# Computed effective hole mass, band gap and mean nearest-neighbour distance for crystals that contain aluminium

The following table gives calculated values of effective hole mass, band gap and mean nearest-neighbour distance for 11 crystals that contain aluminium. The calculations were carried out in the unnamed code at the r2SCAN level. The mean atomic mass in the table is not a result of the calculations but follows directly from the chemical formula.

| crystal | structure | hole mass (mₑ) | mean atomic mass (u) | band gap (eV) | mean nearest-neighbour distance (Å) |
|---|---|---|---|---|---|
| Li2Al3AgTe6 | P31m | 0.389 | 80.7 | 0.74 | 2.77 |
| Al3Ga2InSb6 | Pm | 0.144 | 88.8 | 0.87 | 2.67 |
| Al2Ga2InSb4As | C2 | 0.116 | 87.0 | 0.64 | 2.63 |
| Al3AgP2Te2 | P-4m2 | 0.644 | 63.2 | 0.87 | 2.50 |
| AlAgHg2Se4 | I-42m | 0.221 | 106.5 | 0.43 | 2.50 |
| Al2InAs2P | I-4m2 | 0.245 | 58.3 | 1.71 | 2.46 |
| AlGa3As2P2 | P-1 | 0.239 | 56.0 | 0.70 | 2.36 |
| YScAlN3 | C2/c | 0.436 | 33.8 | 0.96 | 2.13 |
| LaAl2BiO6 | P4_2/mcm | 0.958 | 49.8 | 3.40 | 2.02 |
| Sc4AlBN6 | P3m1 | 4.692 | 25.1 | 2.18 | 1.90 |
| GaAl3N4 | Pm | 0.715 | 25.8 | 4.15 | 1.89 |

As a rule, though not without exceptions, the crystals with a higher mean atomic mass are those with a smaller effective hole mass. An exception to the trend appears when Li2Al3AgTe6 is compared with AlGa3As2P2. The mean atomic mass of Li2Al3AgTe6, 80.7 u, is higher than that of AlGa3As2P2, 56.0 u, and still its effective hole mass is larger, 0.389 mₑ against 0.239 mₑ.